## Results for point defects in crystals that contain sulfur: change in volume per atom, distance to the site's neighbours and substitution energy

This table gives the change in volume per atom, distance to the site's neighbours and substitution energy of 8 point defects in crystals that contain sulfur. All values were calculated with PBE+D3(BJ) using VASP 6.6.1.

| crystal | crystal structure | defect | change in volume (%) | mean distance to neighbours (Å) | substitution energy (eV) |
|---|---|---|---|---|---|
| MoSnS4 | P-6m2 | V-doped, cell of 24 atoms | -0.92 | 2.408 | -0.089 |
| TaWSe2S2 | P3m1 | P-doped, cell of 36 atoms | -0.37 | 2.436 | 1.319 |
| BiSbTe2S | R3m | Se-doped, cell of 35 atoms | 0.54 | 3.005 | 0.168 |
| Al2SeS | R3m | Cl-doped, cell of 32 atoms | 0.27 | 2.584 | 0.951 |
| PtSnS4 | P3m1 | Ta-doped, cell of 36 atoms | -0.38 | 2.466 | -1.391 |
| MoS2 | P6_3/mmc | Re-doped, cell of 24 atoms | -0.89 | 2.389 | 1.865 |
| GaIn3S4 | P3m1 | Pb-doped, cell of 32 atoms | 1.41 | 2.762 | 1.486 |
| WS2 | P6_3/mmc | As-doped, +3% biaxial strain in the (0001) plane, cell of 24 atoms | -0.62 | 2.547 | 1.958 |

I obtain the largest distance to the site's neighbours for Se-doped BiSbTe2S, with 3.005 Å, and the smallest for Re-doped MoS2, with 2.389 Å. Looking at the changes in volume per atom and distances to the site's neighbours together, a larger change in volume per atom is mostly accompanied by a larger distance to the site's neighbours. This does not hold for P-doped TaWSe2S2 and As-doped WS2. Although the change in volume per atom of P-doped TaWSe2S2 is larger (-0.37 % compared with -0.62 %), its distance to the site's neighbours of 2.436 Å is smaller than the 2.547 Å of As-doped WS2. The defects are neutral, and their energies are for atoms exchanged with the pure elements.